## Density and mean nearest-neighbour distance for a set of crystals that contain potassium

Calculations with PET-OMat-S, performed in UPET, yield the density and mean nearest-neighbour distance of the 19 crystals that contain potassium listed below. Mean atomic masses are included for reference. They are fixed by the formula and are not calculated quantities.

```
crystal            structure  density (g/cm³)  mean atomic mass (u)  mean nearest-neighbour distance (Å)
K3Mn2Cl7              I4/mmm             2.40                 39.61                                2.701
KHgBr3                  R-3c             4.67                 95.88                                2.944
K2ZnTe2                 Ibam             3.59                 79.76                                3.054
KSnH3       cubic perovskite             3.20                 32.17                                2.366
KHf2BiO6                Amm2             8.09                 70.11                                2.146
CsK3Hg4Sb4              P2/m             5.60                128.30                                3.181
KTlO                    C2/m             5.76                 86.49                                2.486
RbKInAgCl6             F-43m             3.19                 56.00                                2.802
KNa3Ga6                 I4mm             3.42                 52.64                                2.827
K2NaAlF6               Fm-3m             2.86                 24.22                                2.102
K3ZnHg2Sb3               R32             4.94                105.46                                3.069
KScSn2O6              P4/mmm             5.23                 41.75                                2.178
K6ZnCdH10              I-42m             2.10                 23.47                                2.190
KCoS2                   C2/c             2.82                 40.54                                2.440
KHf2BiO6                Pmm2             8.11                 70.11                                2.155
KFe2Se3                 Cmcm             4.25                 64.62                                2.512
KCu4S3                P4/mmm             4.60                 48.68                                2.457
K4MnZnTe4               I222             3.52                 78.71                                3.067
RbKLa2Te4               C2/m             4.64                114.10                                3.350
```

The mean atomic mass and the mean nearest-neighbour distance tend to rise together across the table. The tendency does not hold for KHf2BiO6 (Amm2) and K3Mn2Cl7. With a mean atomic mass of 70.11 u, KHf2BiO6 (Amm2) exceeds K3Mn2Cl7 (39.61 u), but the mean nearest-neighbour distance of KHf2BiO6 (Amm2), 2.146 Å, is smaller than that of K3Mn2Cl7, 2.701 Å. With respect to the mean nearest-neighbour distance, the extremes are RbKLa2Te4 at 3.350 Å and K2NaAlF6 at 2.102 Å.